# Computed values for crystals that contain tantalum: elastic constant C11, minimum optical phonon frequency and elastic constant C44

The following table gathers 17 crystals that contain tantalum. For each of them, the elastic constant C11, minimum optical phonon frequency and elastic constant C44 were obtained by calculation with PET-OMAD-S in UPET.

| crystal | C11 (GPa) | min. optical phonon at Γ (cm⁻¹) | C44 (GPa) |
|---|---|---|---|
| TaSi2 (P6_222) | 339 | 116.5 | 119.81 |
| TaW4Si9Ge (I4mm) | 358 | 65.3 | 161.07 |
| Ta2AgRu (I4/mmm) | 224 | 115.3 | 101.45 |
| TaNb2P3 (P-3m1) | 241 | -71.4 | 90.60 |
| ZrTa2N3 (P-3m1) | 430 | 102.3 | 191.16 |
| TaNbCN (R-3m) | 476 | 91.7 | 194.10 |
| TaCo2Ir (P4/mmm) | 445 | 127.0 | 200.09 |
| HfTiTaN3 (P3m1) | 445 | 107.0 | 196.48 |
| TaCo2Ru (P4/mmm) | 372 | 146.2 | 177.21 |
| TiTaNbN3 (P3m1) | 453 | 113.9 | 187.63 |
| Hf2TaC2N (P3m1) | 474 | 99.4 | 196.22 |
| TaAs (I4_1md) | 286 | 121.1 | 89.40 |
| HfTaNb2C2 (P3m1) | 345 | 48.0 | 47.38 |
| HfTa3C4 (I4/mmm) | 631 | 113.7 | 113.16 |
| Ta6AlGeC4 (P-6m2) | 332 | 49.9 | 158.52 |
| Ti2TaAl5 (P4/mmm) | 180 | 134.1 | 89.44 |
| TaSi5C6 (R3) | 391 | 143.4 | 119.24 |

The elastic constant C11 spans a range from 180 GPa for Ti2TaAl5 up to 631 GPa for HfTa3C4. A higher elastic constant C11 mostly goes together with a higher elastic constant C44 in this table, although some crystals depart from this. One departure from the rule is found in HfTa3C4, whose elastic constant C11 of 631 GPa is higher than the 430 GPa of ZrTa2N3, while its elastic constant C44 of 113.16 GPa is lower than the 191.16 GPa of ZrTa2N3. Among the 4 crystals that contain hafnium, the mean elastic constant C11 is 474 GPa. The remaining crystals have a mean of 348 GPa. TaSi2 and HfTaNb2C2 have nearly the same elastic constant C11, 339 GPa and 345 GPa, but clearly different elastic constant C44: 119.81 GPa for TaSi2 and 47.38 GPa for HfTaNb2C2. A minus sign in front of a phonon frequency in this table marks it as imaginary, and an imaginary frequency shows that this form of the structure is not stable.